Crystals of space group Cmmm that contain germanium: volume per atom and density

Table entries give the volume per atom and density for 8 crystals of space group Cmmm that contain germanium. These values come from r2SCAN calculations carried out in GPAW.

<table>
<tr><th>crystal</th><th>volume per atom (Å³)</th><th>density (g/cm³)</th></tr>
<tr><td>HfGeO4</td><td>10.980</td><td>7.943</td></tr>
<tr><td>HfTiCo4Ge4</td><td>14.018</td><td>8.915</td></tr>
<tr><td>TiGeO4</td><td>9.929</td><td>5.142</td></tr>
<tr><td>TiNbGe2</td><td>16.376</td><td>7.251</td></tr>
<tr><td>TaGe</td><td>19.343</td><td>10.884</td></tr>
<tr><td>GePbO4</td><td>11.569</td><td>8.225</td></tr>
<tr><td>ZrGeO4</td><td>11.088</td><td>5.687</td></tr>
<tr><td>GeSnO4</td><td>10.646</td><td>6.638</td></tr>
</table>

A larger volume per atom usually goes together with a higher density in this table. The tendency does not hold for TiNbGe2 and GePbO4: TiNbGe2 has the larger volume per atom, 16.376 Å³ against 11.569 Å³, but a lower density, 7.251 g/cm³ against 8.225 g/cm³.

The mean atomic mass divided by the volume per atom gives the density. If the mass is in u and the volume in Å³, the quotient is multiplied by 1.6605. The result is then in g/cm³. In the sequence TiGeO4 9.929 Å³, ZrGeO4 11.088 Å³, HfGeO4 10.980 Å³, the volume per atom does not change monotonically. The volume per atom ranges from 9.929 Å³ for TiGeO4 to 19.343 Å³ for TaGe. A mean volume per atom of 10.842 Å³ is found for the 5 crystals that contain oxygen. The rest of the table gives a mean of 16.579 Å³.